This table contains elastic constant C13 and shear modulus of 6 crystals of space group P-6m2, computed at the PBE level with VASP 6.6.1.

| crystal | C13 (GPa) | shear modulus (GPa) |
|---|---|---|
| ZrTaN2 | 149.9 | 162.95 |
| Ti2NCl | 50.5 | 106.90 |
| HfMoN2 | 157.6 | 181.52 |
| TaInS2 | 6.1 | 26.62 |
| SiSn | 20.2 | 36.47 |
| Ba3Se2S | 21.8 | 19.95 |

Crystals with a higher elastic constant C13 mostly have a higher shear modulus as well. An exception is seen for Ba3Se2S and TaInS2: Ba3Se2S has the higher elastic constant C13 of the two (21.8 GPa against 6.1 GPa), yet its shear modulus is lower (19.95 GPa against 26.62 GPa). Among the listed crystals, 3 contain nitrogen. Their mean elastic constant C13 is 119.3 GPa, compared with 16.0 GPa for the rest.